For this comparison I took 10 crystals of three elements and calculated their band gap and effective electron mass with PBEsol, using SIESTA 5.4.2. The geometries were relaxed beforehand, using r2SCAN. I include the mean atomic mass for reference. It depends only on the formula. With PBEsol, calculated band gaps usually come out smaller than the measured values.

```json
[
  {"crystal": "Si4SnC5 (P3m1)", "band gap (eV)": 0.6, "mean atomic mass (u)": 29.11, "electron mass (mₑ)": 0.353},
  {"crystal": "Hf2GeO6 (Immm)", "band gap (eV)": 0.7, "mean atomic mass (u)": 58.40, "electron mass (mₑ)": 0.486},
  {"crystal": "CaLa2Se4 (I-42d)", "band gap (eV)": 1.8, "mean atomic mass (u)": 90.54, "electron mass (mₑ)": 0.611},
  {"crystal": "LiTaO3 (Pnma)", "band gap (eV)": 2.6, "mean atomic mass (u)": 47.18, "electron mass (mₑ)": 1.033},
  {"crystal": "AlGaO3 (Pnma)", "band gap (eV)": 2.7, "mean atomic mass (u)": 28.94, "electron mass (mₑ)": 0.283},
  {"crystal": "Si3SnO8 (P1)", "band gap (eV)": 3.8, "mean atomic mass (u)": 27.58, "electron mass (mₑ)": 1.097},
  {"crystal": "ZnSiO3 (R3c)", "band gap (eV)": 3.9, "mean atomic mass (u)": 28.29, "electron mass (mₑ)": 0.334},
  {"crystal": "Zr3HfO8 (P-4m2)", "band gap (eV)": 4.0, "mean atomic mass (u)": 48.35, "electron mass (mₑ)": 0.819},
  {"crystal": "Cs3YBr6 (Fm-3m)", "band gap (eV)": 4.1, "mean atomic mass (u)": 96.71, "electron mass (mₑ)": 0.355},
  {"crystal": "Si3GeO8 (P3m1)", "band gap (eV)": 5.0, "mean atomic mass (u)": 23.74, "electron mass (mₑ)": 0.946}
]
```

I looked for a link between the band gap and the effective electron mass in these crystals and did not find a clear one. The 7 crystals that contain oxygen average 0.714 mₑ in effective electron mass. The remaining ones average 0.440 mₑ. If I sort the table by effective electron mass, Si3SnO8 comes out on top at 1.097 mₑ and AlGaO3 at the bottom at 0.283 mₑ.